### Point defects in crystals that contain silicon: density of states near the Fermi level and outward shift of the neighbours

The density of states near the Fermi level and outward shift of the neighbours of 10 point defects in crystals that contain silicon were calculated with PBE in GPAW 26.7.0 and are gathered in the table that follows.

```
crystal     crystal structure                                                      defect  DOS within 0.4 eV of the Fermi level (states/eV per atom)  mean outward shift of neighbours (Å)
SiGe2Sn                   R3m                                Sn vacancy, cell of 27 atoms                                                      0.252                                  −0.5
Si4Ge3C                 P-43m                          C-on-Si antisite, cell of 32 atoms                                                      0.125                                  −0.4
Si4GeSnC4                P3m1            C-on-Si antisite (site 2 of 4), cell of 30 atoms                                                      0.159                                  −0.3
NiSi2                fluorite                                Ni vacancy, cell of 23 atoms                                                      0.300                                  −0.1
NbReSi4                  C2/m                                Nb vacancy, cell of 35 atoms                                                      0.218                                  −0.1
W4Si7Ge                  Amm2                  Si vacancy (site 4 of 5), cell of 23 atoms                                                      0.343                                   0.0
W3Si4Ge2                 Fmm2         W vacancy (next to 4 Ge and 6 Si), cell of 26 atoms                                                      0.198                                   0.0
Ta2W2Si7Ge               Imm2                  Si vacancy (site 2 of 7), cell of 23 atoms                                                      0.378                                   0.0
W2MoSi5Ge                  Cm  Si-on-W antisite (next to 1 Ge and 9 Si), cell of 27 atoms                                                      0.264                                   0.0
Si2C                     Imm2                  Si vacancy (next to 2 C), cell of 29 atoms                                                      0.038                                   0.5
```

Whatever the density of states near the Fermi level, the outward shift of the neighbours varies without any evident dependence on it in this set. Taking only the 7 crystals that contain germanium, the outward shift of the neighbours averages −0.2 Å, whereas the others average 0.1 Å. No crystal here exceeds the Si vacancy in Si2C in outward shift of the neighbours, and none falls below the Sn vacancy in SiGe2Sn, whose value of −0.5 Å compares with 0.5 Å for the Si vacancy in Si2C.